### Defect formation energy and maximum gap near the Fermi level of lithium interstitials

For 6 lithium interstitials we calculated the defect formation energy and maximum gap near the Fermi level with PBE, using ABINIT. The results are collected in the table below.

\begin{tabular}{lrrrr}
\hline
crystal & crystal structure & defect & defect formation energy (eV) & max. gap near the Fermi level (eV) \\
\hline
GaN & wurtzite & Li interstitial, +4.5\% biaxial strain in the (0001) plane, cell of 37 atoms & 1.4 & 1.134 \\
SiO2 & P3\_121 & Li interstitial, cell of 28 atoms & 1.4 & 5.404 \\
Zn2Ga3InO8 & R-3m & Li interstitial, cell of 29 atoms & 0.1 & 1.750 \\
MgZnO2 & R-3m & Li interstitial, −1.6\% biaxial strain in the (0001) plane, cell of 29 atoms & 2.9 & 2.542 \\
SiC & I-4m2 & Li interstitial, +1\% biaxial strain in the (001) plane, cell of 33 atoms & 1.8 & 1.142 \\
Sc2AlN3 & Immm & Li interstitial, cell of 31 atoms & 2.5 & 0.762 \\
\hline
\end{tabular}

No clear relationship between the maximum gap near the Fermi level and the defect formation energy is apparent in this table.

Only neutral defects are considered, and atoms are taken from or returned to the pure elements.